For 8 crystals of space group P3m1 that contain nitrogen, the table shows density, mean nearest-neighbour distance, minimum direct gap and formation energy. These are results of WC calculations run in SIESTA.

```
crystal    density (g/cm³)  mean nearest-neighbour distance (Å)  minimum direct gap (eV)  formation energy (eV/atom)
Al2GaB3N6            3.961                                1.667                    3.659                     −1.1142
AlCuNF               4.369                                1.858                    1.335                     −1.3851
BeCdNCl              4.167                                1.886                    0.567                     −0.3942
AlGa5N6              5.588                                1.940                    2.120                     −0.9174
ScCuNF               4.064                                1.950                    1.419                     −1.5774
Sc2AlInN4            4.380                                2.031                    1.778                     −1.4187
CuBiNF               7.466                                2.041                    0.780                     −0.2480
Y2AlInN4             4.998                                2.098                    1.184                     −1.2554
```

Crystals with a higher density mostly have a larger mean nearest-neighbour distance as well. One exception: AlCuNF has a higher density than ScCuNF, 4.369 g/cm³ against 4.064 g/cm³, but a smaller mean nearest-neighbour distance, 1.858 Å against 1.950 Å. The same holds for AlGa5N6 compared with Sc2AlInN4. The density of AlGa5N6, 5.588 g/cm³, is higher than the 4.380 g/cm³ of Sc2AlInN4, yet its mean nearest-neighbour distance, 1.940 Å, is smaller than 2.031 Å. The lowest density is that of Al2GaB3N6, 3.961 g/cm³. The highest is that of CuBiNF, 7.466 g/cm³.